Scope: 10 crystals that contain germanium. Quantities: mean nearest-neighbour distance and density of states near the Fermi level. Method: PBE, run in VASP 6.6.1. No calculation is needed for the mean atomic mass, which follows from the formula.

| crystal | structure | mean atomic mass (u) | mean nearest-neighbour distance (Å) | DOS within 0.2 eV of the Fermi level (states/eV per atom) |
|---|---|---|---|---|
| CdNi2Cu2Ge | P-6m2 | 72 | 2.4882 | 0.52 |
| RbLaAl2Ge2 | Pmm2 | 71 | 2.7970 | 0.48 |
| GeSnTe2O2 | Cmmm | 80 | 2.3848 | 0.30 |
| Co5Si3Ge2 | P4/mmm | 52 | 2.4247 | 0.60 |
| Ni2Ge | P6_3/mmc | 63 | 2.4009 | 0.63 |
| ZrGeSnC | Pmm2 | 74 | 2.3152 | 0.51 |
| ZrPtGe2 | Pmn2_1 | 108 | 2.6141 | 0.41 |
| ZrTi3Si2Ge2 | Pm | 55 | 2.5606 | 0.44 |
| Ni6Si2Ge | P-6 | 53 | 2.3482 | 0.32 |
| NiPtGe2 | Pmn2_1 | 100 | 2.4503 | 0.32 |

The extremes of mean nearest-neighbour distance are 2.7970 Å for RbLaAl2Ge2 and 2.3152 Å for ZrGeSnC. No clear relation between the mean nearest-neighbour distance and the mean atomic mass is apparent in these data.